We calculated the band gaps of 11 crystals of space group P-4m2 with PBE+D3(BJ) in GPAW. The table collects the results. Structural relaxation was carried out beforehand with PBE. Mean atomic masses are taken from the formulas, not from the calculations.

| crystal | mean atomic mass (u) | band gap (eV) |
|---|---|---|
| GaAlN2 | 31.18 | 2.723 |
| Be2TeSe | 56.15 | 1.898 |
| GaAlP2 | 39.66 | 1.687 |
| Zn4TeSeS2 | 66.53 | 0.993 |
| Zn2TeS | 72.60 | 0.897 |
| Ga2AsP | 61.34 | 0.852 |
| In2PN | 68.66 | 0.000 |
| GaInAs2 | 83.60 | 0.000 |
| Mg2CuAuSn2 | 91.09 | 0.000 |
| In2AsP | 83.88 | 0.000 |
| Ba3La2Bi3 | 164.59 | 0.000 |

The mean band gap is 0.000 eV for the 3 crystals that contain indium and 1.131 eV for the others. The crystals with a higher mean atomic mass mostly have a smaller band gap. Against this tendency, Be2TeSe has a higher mean atomic mass than GaAlP2 (56.15 u and 39.66 u) and still a larger band gap (1.898 eV and 1.687 eV).